The table below lists the density, net spin moment per atom, density of states near the Fermi level and mean nearest-neighbour distance of 8 crystals of space group Amm2, calculated with PBE in VASP.

| crystal | density (g/cm³) | net moment per atom (μB) | DOS within 0.2 eV of the Fermi level (states/eV per atom) | mean nearest-neighbour distance (Å) |
|---|---|---|---|---|
| FeRuP | 8.31 | 0.701 | 0.887 | 2.297 |
| Mn5NiGeSn | 8.43 | 1.109 | 0.847 | 2.506 |
| FeCoB2 | 7.20 | 0.197 | 0.627 | 1.967 |
| NbVTe5 | 5.28 | 0.293 | 0.522 | 2.694 |
| FeIrP | 12.04 | 0.685 | 0.394 | 2.258 |
| Zr3VCN3 | 6.79 | 0.099 | 0.394 | 2.221 |
| FePdB2 | 8.20 | 0.364 | 0.393 | 1.993 |
| CaVSeO2 | 4.21 | 0.200 | 0.294 | 2.131 |

At 12.04 g/cm³, the density of FeIrP is the highest listed, whereas that of CaVSeO2, at 4.21 g/cm³, is the lowest. Sorting the table by density shows the net spin moment per atom changing in the same direction in most cases, if not in all. Among the crystals that break the pattern are FeCoB2 and NbVTe5, where a higher density for FeCoB2 (7.20 g/cm³ against 5.28 g/cm³) goes with a smaller net spin moment per atom (0.197 μB against 0.293 μB). The crystals FeRuP and Mn5NiGeSn have nearly the same density, 8.31 g/cm³ and 8.43 g/cm³, but their net spin moment per atom differs clearly, at 0.701 μB and 1.109 μB. Averaged over the 3 crystals that contain vanadium, the density is 5.43 g/cm³, against 8.84 g/cm³ for the rest.